# Crystals that contain platinum: product of resistivity and mean free path and maximum zone-centre phonon frequency without LO shift

For 9 crystals that contain platinum, product of resistivity and mean free path and maximum zone-centre phonon frequency without LO shift were calculated with Quantum ESPRESSO at the PBEsol level, and the results are collected below.

| crystal | resistivity × mean free path (×10⁻¹⁶ Ω m²) | max. phonon at Γ, no LO shift (cm⁻¹) |
|---|---|---|
| PtIr3 (P-6m2) | 4.442 | 204 |
| PdPt (P4/mmm) | 4.031 | 218 |
| Cu2Pt (Immm) | 8.883 | 223 |
| Cu3Pt (Cu3Au type) | 8.477 | 244 |
| CuPt (WC type) | 7.998 | 245 |
| PtRu3 (P-6m2) | 6.303 | 289 |
| TiAl2Pt (P4/mmm) | 21.203 | 328 |
| Pt2Si (I4/mmm) | 10.898 | 344 |
| LiGa2Pt (Heusler) | 10.997 | 351 |

The largest product of resistivity and mean free path in the table belongs to TiAl2Pt, at 21.203 ×10⁻¹⁶ Ω m², and the smallest to PdPt, at 4.031 ×10⁻¹⁶ Ω m². Where the product of resistivity and mean free path is larger, the maximum zone-centre phonon frequency without LO shift is usually higher too. For Cu2Pt and PtRu3, things go the other way: Cu2Pt leads in product of resistivity and mean free path with 8.883 ×10⁻¹⁶ Ω m² against 6.303 ×10⁻¹⁶ Ω m², but its maximum zone-centre phonon frequency without LO shift is lower, at 223 cm⁻¹ compared with 289 cm⁻¹.